Listed below are 9 films with (10-10) faces with their mean nearest-neighbour distance, surface energy and work function, all calculated with PBEsol using the unnamed plane-wave code.

```
crystal          crystal structure    film  mean nearest-neighbour distance (Å)  surface energy (J/m²)  work function (eV)
GaCuO2(10-10)                 R-3m   6.0 Å                               1.8278                    1.7                5.89
Ru2B3(10-10)              P6_3/mmc   5.0 Å                               1.9701                    2.9                5.17
Pd2Si(10-10)                 P-62m  16.8 Å                               2.4261                    1.7                4.81
Pd2Ge(10-10)                 P-62m   5.8 Å                               2.4867                    1.6                4.77
PdPt2Sn6(10-10)              P-3m1   3.9 Å                               2.6688                    0.9                4.56
MnPdGe(10-10)                P-62m  16.2 Å                               2.5365                    1.6                4.53
Al3CoNi2(10-10)              P-3m1  14.0 Å                               2.4119                    2.2                4.48
Mo2C(10-10)                  P-31m   4.5 Å                               2.0539                    3.4                4.29
RhPb(10-10)                 P6/mmm  11.4 Å                               2.7286                    1.2                4.18
```

The highest surface energy in the table belongs to Mo2C(10-10), at 3.4 J/m², and the lowest to PdPt2Sn6(10-10), at 0.9 J/m². Crystals with a higher surface energy tend to have a smaller mean nearest-neighbour distance. An exception appears when Mo2C(10-10) is compared with GaCuO2(10-10). With a surface energy of 3.4 J/m² against 1.7 J/m², Mo2C(10-10) has the higher surface energy, while its mean nearest-neighbour distance (2.0539 Å) is larger than that of GaCuO2(10-10) (1.8278 Å). Averaged over the 4 crystals that contain palladium, the surface energy is 1.4 J/m². The remaining crystals average 2.3 J/m².